Consider 8 films that contain carbon. For each of them, surface energy, mean nearest-neighbour distance and density of states near the Fermi level were calculated with PBE, using CP2K 2026.2, and the results are collected in the table.

| crystal | crystal structure | film | surface energy (J/m²) | mean nearest-neighbour distance (Å) | DOS within 0.2 eV of the Fermi level (states/eV per atom) |
|---|---|---|---|---|---|
| Zr3CN2(001) | I4/mmm | 6.9 Å | 1.22 | 2.2594 | 0.253 |
| Si3Ge2C(11-20) | P3m1 | 5.4 Å | 0.69 | 2.1657 | 0.410 |
| YNi2B2C(100) | I4/mmm | 7.0 Å | 2.18 | 1.8366 | 0.520 |
| TiC(001) | rock salt | 8.6 Å | 1.71 | 2.1208 | 0.174 |
| HfC(001) | rock salt | 7.0 Å | 1.83 | 2.2665 | 0.159 |
| Si4GeC(11-20) | P3m1 | 5.5 Å | 1.05 | 2.1134 | 0.327 |
| ZrHfC2(110) | P4/mmm | 11.6 Å | 1.76 | 2.2847 | 0.159 |
| Ti2InC(11-20) | P6_3/mmc | 4.7 Å | 2.12 | 2.2683 | 0.881 |

The surface energy ranges from 0.69 J/m² for Si3Ge2C(11-20) up to 2.18 J/m² for YNi2B2C(100). For this set, knowing density of states near the Fermi level tells us little about surface energy.